# Calculated Debye temperature, density and maximum zone-centre phonon frequency without LO shift of crystals that contain nickel

Here you'll find 8 crystals that contain nickel. For each, the Debye temperature, density and maximum zone-centre phonon frequency without LO shift were calculated with PET-OMat-S in UPET.

```
crystal            elastic Debye temperature (K)  density (g/cm³)  max. phonon at Γ, no LO shift (cm⁻¹)
NiAg2Sn (P3m1)                               162             9.03                                   222
TiNiPt (Imm2)                                314            11.94                                   231
Ni2Ru2SiGe3 (Pm)                             377             8.41                                   369
Fe2Co4Ni (C2/m)                              395             8.68                                   271
Fe2CoNi2 (R3m)                               397             8.59                                   283
TiAlNi6 (Pmm2)                               433             7.68                                   327
Co5NiCu2 (P4/mmm)                            437             8.98                                   264
Ni8W (I4/mmm)                                437            10.72                                   287
```

Crystals with a higher density tend to have a lower maximum zone-centre phonon frequency without LO shift. Ni8W and Fe2Co4Ni go against the trend. With 10.72 g/cm³ against 8.68 g/cm³, Ni8W has the higher density, yet its maximum zone-centre phonon frequency without LO shift of 287 cm⁻¹ is higher than the 271 cm⁻¹ of Fe2Co4Ni. The highest maximum zone-centre phonon frequency without LO shift in the table belongs to Ni2Ru2SiGe3, at 369 cm⁻¹, and the lowest maximum zone-centre phonon frequency without LO shift belongs to NiAg2Sn, at 222 cm⁻¹.